Calculations with r2SCAN, carried out in GPAW 26.7.0, provided the effective hole mass and band gap of the 11 crystals that contain phosphorus given in the table. Prior to these calculations, all structures had been relaxed with PBEsol.

```
crystal     structure  hole mass (mₑ)  band gap (eV)
OsAsP            P2/m            0.32          0.768
AlB3P2N2         P3m1            0.36          0.948
Al7SbAs2P4         Cm            0.36          1.014
AlIn2AsP2        P3m1            0.21          1.180
GaIn3P4          Pmm2            0.19          1.254
AlIn3P4           R3m            0.23          1.539
Al4As3P          Amm2            0.29          1.652
AlGa2As2P       I-4m2            0.21          1.788
Al3As2P         I-4m2            0.30          1.810
Al2GaAsP2       I-4m2            0.28          1.859
InPS4             I-4            0.81          2.794
```

The band gap is largest for InPS4 (2.794 eV) and smallest for OsAsP (0.768 eV). For the crystals in the table, the effective hole mass gives no clear indication of the band gap.